For this part of the report, 11 crystals that contain silver were calculated with PBEsol in the unnamed code, and their formation energy, volume per atom, density and net spin moment per atom are given in the table.

```
crystal              formation energy (eV/atom)  volume per atom (Å³)  density (g/cm³)  net moment per atom (μB)
HoAgS2 (I4_1/amd)                         -1.31                20.471             6.83                     0.959
MnAg4Sn (R3m)                              0.24                18.490             9.06                     0.000
TiAl5AgMo (P4/mmm)                        -0.24                15.362             5.22                     0.078
CoCuAgSn (R3m)                             0.16                14.892             9.73                     0.287
Ni2Ag3 (C2/m)                              0.19                14.113            10.38                     0.090
Nb2Co2CuAg (Pmna)                          0.19                13.827             9.51                     0.173
Co3CuAg2Ir6 (Pm)                           0.20                13.363            16.67                     0.408
Ti2NbCo4Ag (P2/m)                         -0.20                12.990             8.50                     0.169
Co4NiAg2Pt (P4/mmm)                        0.37                12.749            11.48                     0.965
CoNiCu4Ag2 (P4/mmm)                        0.22                12.465             9.78                     0.190
Co8CuAg2Ir (Pm)                            0.21                11.932            10.94                     1.100
```

Co4NiAg2Pt had the highest formation energy of all the crystals, 0.37 eV/atom, whereas the formation energy of HoAgS2 was the lowest, -1.31 eV/atom. I found that a higher density usually went together with a higher formation energy. This did not hold for Ni2Ag3 and MnAg4Sn. The density of Ni2Ag3 was higher, 10.38 g/cm³ against 9.06 g/cm³, yet its formation energy was lower, 0.19 eV/atom against 0.24 eV/atom. A second departure from the tendency appeared for Co3CuAg2Ir6 against CoNiCu4Ag2. The higher density belonged to Co3CuAg2Ir6 (16.67 g/cm³, compared with 9.78 g/cm³ for CoNiCu4Ag2), but the formation energy we calculated for Co3CuAg2Ir6 (0.20 eV/atom) is lower than that for CoNiCu4Ag2 (0.22 eV/atom). Averaged over the 7 crystals that contain cobalt, the formation energy was 0.16 eV/atom. For the other crystals it was -0.28 eV/atom.